I calculated the defect formation energy, outward shift of the neighbours and maximum shift of a host atom of 9 nitrogen vacancies with SevenNet-0, using SevenNet 0.13.0, and the values are collected below.

```
crystal    crystal structure                                                                                        defect  defect formation energy (eV)  mean outward shift of neighbours (Å)  max. shift of a host atom (Å)
ZrTi3N4                 Cmmm                                           N vacancy (next to 4 Ti and 2 Zr), cell of 31 atoms                           2.7                                 0.042                            0.1
ScInN2                  R-3m                                                    N vacancy (next to 6 Sc), cell of 31 atoms                           4.2                                 0.061                            0.1
ScAlN2                  Pmmm  N vacancy (next to 2 Al and 4 Sc), +1.6% biaxial strain in the (100) plane, cell of 63 atoms                           2.7                                 0.130                            0.3
HfTi2N3               I4/mmm                                           N vacancy (next to 4 Hf and 2 Ti), cell of 29 atoms                           3.4                                −0.003                            0.0
Si5GeN8                   Pm                                                     N vacancy (site 3 of 8), cell of 41 atoms                           5.5                                −0.121                            0.2
YSc2In3N6                 Cm                                      N vacancy (next to 3 In, 2 Sc and 1 Y), cell of 23 atoms                           2.2                                 0.008                            0.2
Si3Ge3N8                  R3                                                    N vacancy (next to 3 Si), cell of 27 atoms                           4.9                                −0.020                            0.2
Sc5In2N7                C2/m                                           N vacancy (next to 1 In and 5 Sc), cell of 41 atoms                           3.4                                 0.048                            0.3
ZnSiN2                  P3m1                                                    N vacancy (next to 1 Si), cell of 35 atoms                           1.8                                −0.159                            0.2
```

I find no clear link between the maximum shift of a host atom and the defect formation energy in this set. At the top of the range in defect formation energy is the N vacancy in Si5GeN8 with 5.5 eV, at the bottom the N vacancy in ZnSiN2 with 1.8 eV.